### Density of states near the Fermi level and work function across films that contain carbon

Table of density of states near the Fermi level and work function for 17 films that contain carbon. The calculations were done in VASP 6.6.1 with r2SCAN+rVV10. Structures come from an earlier relaxation with PBEsol.

```
crystal          crystal structure                   film  DOS within 0.2 eV of the Fermi level (states/eV per atom)  work function (eV)
SiC(10-10)               NiAs type                  7.4 Å                                                      0.370                6.25
MoSi3C4(11-20)                P3m1                  7.7 Å                                                      0.231                4.88
W6C5(010)                     C2/m                  9.1 Å                                                      0.435                4.77
TiTaSiC(11-20)                   –  7 Å, C at the surface                                                      0.541                4.77
VW2CN2(010)                   Amm2                  8.5 Å                                                      0.433                4.65
Si6SnC(11-20)                  R3m                  7.5 Å                                                      0.196                4.61
VWCN(11-20)                    R3m                  9.0 Å                                                      0.530                4.48
Ta2VC3(010)                   C2/c                  4.6 Å                                                      0.499                4.27
TaC(110)                 rock salt                  6.3 Å                                                      0.361                4.24
CrMoCN(11-20)                 P3m1                  7.0 Å                                                      0.514                4.18
TaNb2C3(10-10)               P-3m1                 10.9 Å                                                      0.348                4.15
Ti2Mo2CN(100)                I-4m2                  4.2 Å                                                      0.657                3.98
ZrHf2C3(10-10)               P-3m1                 11.3 Å                                                      0.467                3.92
ZrTi2WC4(11-20)               R-3m                  6.2 Å                                                      0.367                3.66
Zr3MoC4(010)                  C2/m                  8.1 Å                                                      0.312                3.31
Zr2InC(11-20)             P6_3/mmc                  8.3 Å                                                      0.718                3.15
GdC2(110)                   I4/mmm                  7.8 Å                                                      0.273                2.62
```

The work function of SiC(10-10) is largest in the table at 6.25 eV, while that of GdC2(110) is smallest at 2.62 eV. Sorting by density of states near the Fermi level leaves the work function column without any clear trend. With density of states near the Fermi level values of 0.370 states/eV per atom and 0.367 states/eV per atom, SiC(10-10) and ZrTi2WC4(11-20) are almost level, yet their work functions differ clearly (6.25 eV against 3.66 eV).